## Table of formation energy, mean nearest-neighbour distance and band gap for crystals that contain silver

I ran rSCAN calculations in GPAW 26.7.0 for 10 crystals that contain silver. The table gives their formation energy, mean nearest-neighbour distance and band gap.

\begin{tabular}{lrrr}
\hline
crystal & formation energy (eV/atom) & mean nearest-neighbour distance (Å) & band gap (eV) \\
\hline
ScAgF4 (R-3m) & -3.19 & 2.14 & 2.9 \\
NaAgBrCl (R3m) & -1.27 & 2.82 & 2.8 \\
SrAg2Te2 (P-3m1) & -0.85 & 2.97 & 1.3 \\
SrAg2S2 (P-3m1) & -1.06 & 2.73 & 1.2 \\
SrAg2Se2 (P-3m1) & -1.01 & 2.82 & 1.0 \\
Ag2GeS3 (Cmc2\_1) & -0.31 & 2.31 & 0.9 \\
Ag3Pb (Fm-3m) & 0.09 & 2.97 & 0.0 \\
AgAu2Sn (P-6m2) & 0.02 & 2.81 & 0.0 \\
In2Ag (antifluorite) & -0.06 & 2.86 & 0.0 \\
Mg2AgGe (F-43m) & 0.07 & 2.92 & 0.0 \\
\hline
\end{tabular}

Crystals with a higher formation energy mostly have a smaller band gap. It is a tendency, not a strict rule. SrAg2Te2 is one case that doesn't fit. Its formation energy of −0.85 eV/atom is higher than the −1.06 eV/atom of SrAg2S2. Its band gap of 1.3 eV is larger than the 1.2 eV of SrAg2S2. Moving one element down its group, we get SrAg2S2 1.2 eV, SrAg2Se2 1.0 eV, SrAg2Te2 1.3 eV. The band gap neither rises nor falls throughout.